For each of 11 crystals of space group P-4m2, the table shows the elastic constant C12, Debye temperature and minimum optical phonon frequency. These are calculated values (PBEsol, VASP).

```
crystal     C12 (GPa)  elastic Debye temperature (K)  min. optical phonon at Γ (cm⁻¹)
TaW7           160.07                          348.6                            101.2
TiVC2          142.39                          557.0                            208.3
ZrTiCo2Sb2     113.29                          410.6                            107.8
Co2IN           99.12                          180.9                             70.7
ScAlP2          39.62                          244.0                             91.7
Hg4TeS3         35.17                          144.7                             13.8
Si11Sn          32.88                          533.5                             63.6
HgCdSe2         32.62                          160.3                             25.8
Ga3InP4         29.81                          388.4                             67.4
AlInSbP         27.39                          282.8                             46.3
AlInBi2         22.41                          163.6                             30.3
```

As a rule, a higher minimum optical phonon frequency comes with a higher elastic constant C12 here, with some exceptions. The tendency does not hold for Ga3InP4 and Hg4TeS3. With 67.4 cm⁻¹, Ga3InP4 has a higher minimum optical phonon frequency than Hg4TeS3 (13.8 cm⁻¹), while its elastic constant C12, 29.81 GPa, is lower than that of Hg4TeS3 (35.17 GPa).